Films that contain cobalt: work function, maximum atomic spin moment and density of states near the Fermi level

The table below lists the work function, maximum atomic spin moment and density of states near the Fermi level of 10 films that contain cobalt, all calculated with AM05 in SIESTA. Before these calculations, the structures had been relaxed with a different method, PBEsol.

| crystal | crystal structure | film | work function (eV) | max. spin moment of an atom (μB) | DOS within 0.2 eV of the Fermi level (states/eV per atom) |
|---|---|---|---|---|---|
| CoGe(110) | CsCl type | 6.1 Å | 4.539 | 0.000 | 0.84 |
| VAlFeCo(110) | F-43m | 4.0 Å | 4.419 | 0.011 | 0.87 |
| CoPd(111) | – | 8 Å, Pd at the surface | 5.100 | 1.722 | 0.87 |
| CoNiRh2(100) | – | 8 Å, Ni at the surface | 4.976 | 1.812 | 1.59 |
| CoNi(10-10) | R-3m | 4.9 Å | 4.272 | 1.846 | 1.41 |
| CoPt(001) | Pmma | 18.2 Å | 5.272 | 1.913 | 1.15 |
| Fe2Co(010) | Fmmm | 6.0 Å | 4.633 | 2.685 | 0.89 |
| FeCo(010) | P2_1/m | 11.8 Å | 4.676 | 2.773 | 1.00 |
| Fe3CoNiPd(010) | Amm2 | 3.6 Å | 4.292 | 2.986 | 1.11 |
| FeCo2Ni3(110) | P4mm | 3.5 Å | 4.484 | 3.003 | 1.42 |

If you sort by work function, CoPt(001) comes out on top with 5.272 eV and CoNi(10-10) at the bottom with 4.272 eV. Sorting by maximum atomic spin moment doesn't put the work function values in any recognisable order for this table. Splitting the table helps here: 5 crystals contain iron, with a mean work function of 4.501 eV, while the others average 4.832 eV.